The table below lists the distance to the site's neighbours and change in volume per atom of 11 point defects in crystals that contain selenium, as calculated with PBEsol in GPAW 26.7.0.

```
crystal       crystal structure                                                             defect  mean distance to neighbours (Å)  change in volume (%)
Ge4TeSe3                    R3m                                          P-doped, cell of 32 atoms                           2.6351                  -3.6
Sn2SeS3                    Imm2                                                           12.5% Al                           2.4666                  -2.7
Cd4SeS3                   P-43m                                         Fe-doped, cell of 32 atoms                           2.3408                  -1.6
ZnSe2                      Pa-3                                          S-doped, cell of 24 atoms                           2.4781                  -1.0
Mg2Cd4Te3Se3               P3m1                                         Ga-doped, cell of 36 atoms                           2.6265                  -0.1
CdPb3Se4                   R-3m                                         Bi-doped, cell of 32 atoms                           2.9704                   0.0
TiZnCdSe4                   I-4  Hg-doped, −3% biaxial strain in the (001) plane, cell of 35 atoms                           2.6411                   0.0
NaCrSe2                    R-3m                                                             25% Pt                           2.5576                   1.2
Zn4Te3Se                   Amm2                                                           12.5% Ga                           2.6720                   2.3
ZnHgSiSe4                   I-4                                         Bi-doped, cell of 35 atoms                           2.7311                   2.6
TeSe5                        P1                                                             20% Br                           2.9353                   6.4
```

Among all entries, the change in volume per atom is largest for TeSe5 with 20% Br, with 6.4 %, and smallest for P-doped Ge4TeSe3, with -3.6 %. In general, the larger the distance to the site's neighbours, the larger the change in volume per atom, with some exceptions. This does not hold for P-doped Ge4TeSe3 and S-doped ZnSe2. The distance to the site's neighbours is 2.6351 Å for P-doped Ge4TeSe3 and 2.4781 Å for S-doped ZnSe2, while the change in volume per atom is -3.6 % and -1.0 %, so the change in volume per atom of P-doped Ge4TeSe3 is smaller.